For 16 crystals that contain silver, bulk modulus, volume per atom and Young's modulus were calculated with MACE-MPA-0 using MACE. The results are listed below.

```
crystal,structure,bulk modulus (GPa),volume per atom (Å³),Young's modulus (GPa)
Cs2AgSbI6,P4/mmm,15,45.8,18.8
InAgSn2,P-6m2,42,27.1,22.0
K3NbAg6P2S12,I222,32,24.1,29.0
InAgAsCl,R3m,36,28.9,30.1
MgAg2SiS4,Aem2,54,22.2,40.1
Mg12In2CdAg,I4/mmm,39,21.9,42.5
CuAgSnBi,P3m1,52,23.1,43.3
SrAg4P2,R-3m,65,20.2,54.1
AlGaAg2S4,I-42m,61,21.9,54.6
Na3Al2AgB2S8,C2,52,19.6,54.8
InCuAg2,Pmm2,78,17.7,57.6
CdAgAsO4,Cmcm,89,14.2,68.6
CoCu2Ag,Pmmm,118,13.3,86.6
Cu2AgPt,P4mm,135,14.4,120.1
CoCu3Ag,Imm2,127,13.1,121.0
CoNi3Ag4,R3m,123,14.6,121.6
```

Volume per atom and Young's modulus tend to move in opposite directions: where volume per atom is larger, Young's modulus is usually lower. The tendency does not hold for CoNi3Ag4 and CoCu2Ag. With volume per atom values of 14.6 Å³ and 13.3 Å³, the Young's modulus of CoNi3Ag4 is higher: 121.6 GPa against 86.6 GPa. Of all entries, CoNi3Ag4 shows the highest Young's modulus and Cs2AgSbI6 the lowest: 121.6 GPa against 18.8 GPa.